This table gathers the elastic constant C13, elastic constant C11, bulk modulus and longitudinal speed of sound of 13 crystals that contain nitrogen, all computed at the PET-OMAD-S level with UPET.

| crystal | structure | C13 (GPa) | C11 (GPa) | bulk modulus (GPa) | longitudinal speed of sound (km/s) |
|---|---|---|---|---|---|
| Al3PN2 | P3m1 | 73.23 | 222.7 | 135 | 8.83 |
| Ti2NbN3 | I4/mmm | 99.28 | 443.8 | 259 | 8.31 |
| Zr2TaC2N | P3m1 | 163.13 | 440.1 | 244 | 6.88 |
| Hf2TiCN2 | P3m1 | 150.55 | 453.4 | 243 | 6.46 |
| ZrHf2N4 | R3m | 109.17 | 396.5 | 213 | 6.40 |
| HfNbN2 | P-6m2 | 167.29 | 459.6 | 265 | 6.27 |
| Ga7AsN6 | R3m | 105.98 | 236.7 | 147 | 6.09 |
| NaSbN2 | R-3m | 27.51 | 296.5 | 104 | 5.93 |
| HfTaVN3 | P3m1 | 211.32 | 391.8 | 266 | 5.83 |
| Ga3InAsN3 | P3m1 | 72.30 | 172.7 | 118 | 5.43 |
| TaNbN | P4/nmm | 142.56 | 365.8 | 233 | 5.41 |
| YInN2 | P3m1 | 99.16 | 189.7 | 118 | 5.31 |
| Ga2In2AsN3 | R3m | 69.22 | 164.9 | 112 | 5.10 |

The elastic constant C11 ranges from 164.9 GPa for Ga2In2AsN3 to 459.6 GPa for HfNbN2. A higher elastic constant C11 usually goes along with a higher bulk modulus, although the pattern is not strict.

The tendency does not hold everywhere. For Hf2TiCN2, the elastic constant C11 is 453.4 GPa, above the 391.8 GPa of HfTaVN3, but the bulk modulus of Hf2TiCN2, 243 GPa, is lower than that of HfTaVN3, 266 GPa. Also at odds with the trend are NaSbN2 and Ga3InAsN3. The elastic constant C11 of NaSbN2, 296.5 GPa, is higher than that of Ga3InAsN3, 172.7 GPa, whereas the bulk modulus of NaSbN2, 104 GPa, is lower than the 118 GPa found for Ga3InAsN3. Separating out the 3 crystals that contain indium gives an average elastic constant C11 of 175.8 GPa for this group and 370.7 GPa for all others.